**Effective electron mass, maximum zone-centre phonon frequency without LO shift and effective hole mass for a set of crystals that contain sulfur**

Below are the effective electron mass, maximum zone-centre phonon frequency without LO shift and effective hole mass for 14 crystals that contain sulfur, calculated with r2SCAN+D3(BJ) as implemented in the unnamed code. The mean atomic mass given in the table is derived from the formula alone.

| crystal | structure | electron mass (mₑ) | max. phonon at Γ, no LO shift (cm⁻¹) | mean atomic mass (u) | hole mass (mₑ) |
|---|---|---|---|---|---|
| In4Te2SeS | P3m1 | 0.110 | 237.23 | 103 | 0.2 |
| In4Se3S | P3m1 | 0.135 | 266.76 | 91 | 0.3 |
| CuAu2PS4 | I-4 | 0.147 | 452.54 | 77 | 0.7 |
| GaInSeS2 | Cmc2_1 | 0.210 | 387.32 | 66 | 0.8 |
| Zn2AlCuS4 | I-42m | 0.221 | 444.48 | 44 | 0.8 |
| CuAg2PS4 | I-4 | 0.233 | 489.58 | 55 | 0.9 |
| AuBS2 | I-42d | 0.240 | 631.22 | 68 | 0.6 |
| SnSeS | P3m1 | 0.374 | 318.92 | 77 | 0.7 |
| Al4Se3S | P3m1 | 0.497 | 474.89 | 47 | 0.5 |
| WMoSe2S2 | P-6m2 | 0.589 | 462.58 | 84 | 0.8 |
| GeS2 | Ibam | 0.638 | 456.61 | 46 | 1.9 |
| Al4TeSeS2 | P3m1 | 0.714 | 470.94 | 47 | 0.3 |
| SiS2 | Ibam | 0.869 | 626.25 | 31 | 1.6 |
| H15C14SO | P-1 | 1.777 | 3192.86 | 7 | 2.2 |

As a rough rule in this table, the effective electron mass is larger for crystals whose maximum zone-centre phonon frequency without LO shift is higher, although not every pair follows it. The trend breaks for CuAg2PS4 relative to GeS2, where a higher maximum zone-centre phonon frequency without LO shift (489.58 cm⁻¹ rather than 456.61 cm⁻¹) comes with an effective electron mass that is smaller, namely 0.233 mₑ rather than 0.638 mₑ. The maximum zone-centre phonon frequency without LO shift spans from 237.23 cm⁻¹ for In4Te2SeS up to 3192.86 cm⁻¹ for H15C14SO. Keep in mind that this kind of calculation says nothing about whether every one of these crystals can be made. Some are known only on paper.